Formation energy and longitudinal speed of sound for a set of crystals that contain niobium

Listed below are the calculated formation energy and longitudinal speed of sound of 13 crystals that contain niobium. The calculations were done with PET-MAD-S 1.6 in UPET.

\begin{tabular}{lrr}
\hline
crystal & formation energy (eV/atom) & longitudinal speed of sound (km/s) \\
\hline
NbCu (Cmcm) & 0.07 & 5.0 \\
NbMo3 (Cmmm) & -0.03 & 5.3 \\
NbMo (Cmme) & -0.04 & 4.9 \\
TaNbTe8 (P422) & -0.33 & 2.8 \\
TiNbGe4 (F222) & -0.37 & 5.7 \\
Ti3NbSi4 (Pmmm) & -0.48 & 6.6 \\
ZrTiNb4Si12 (P2) & -0.52 & 7.8 \\
NbMo2N3 (P-6m2) & -0.72 & 7.8 \\
NbVCN (P-6m2) & -0.81 & 7.5 \\
Nb4AsN3 (C2) & -0.81 & 7.3 \\
Nb2V2CN3 (Cmmm) & -1.03 & 7.9 \\
Ta2Nb3N5 (R-3m) & -1.08 & 5.6 \\
TiNbN2 (P-3m1) & -1.64 & 8.5 \\
\hline
\end{tabular}

The highest formation energy in the table belongs to NbCu, with 0.07 eV/atom, and the lowest formation energy to TiNbN2, with -1.64 eV/atom. In most cases, a higher longitudinal speed of sound goes together with a lower formation energy.

ZrTiNb4Si12 is an exception to this trend: its longitudinal speed of sound is higher than that of Ta2Nb3N5 (7.8 km/s against 5.6 km/s), yet its formation energy is higher (-0.52 eV/atom against -1.08 eV/atom). The 6 crystals that contain nitrogen have a mean formation energy of -1.02 eV/atom, compared with -0.24 eV/atom for the remaining crystals. The longitudinal speed of sound hardly distinguishes TiNbGe4 (5.7 km/s) from Ta2Nb3N5 (5.6 km/s), but the formation energy does: -0.37 eV/atom against -1.08 eV/atom.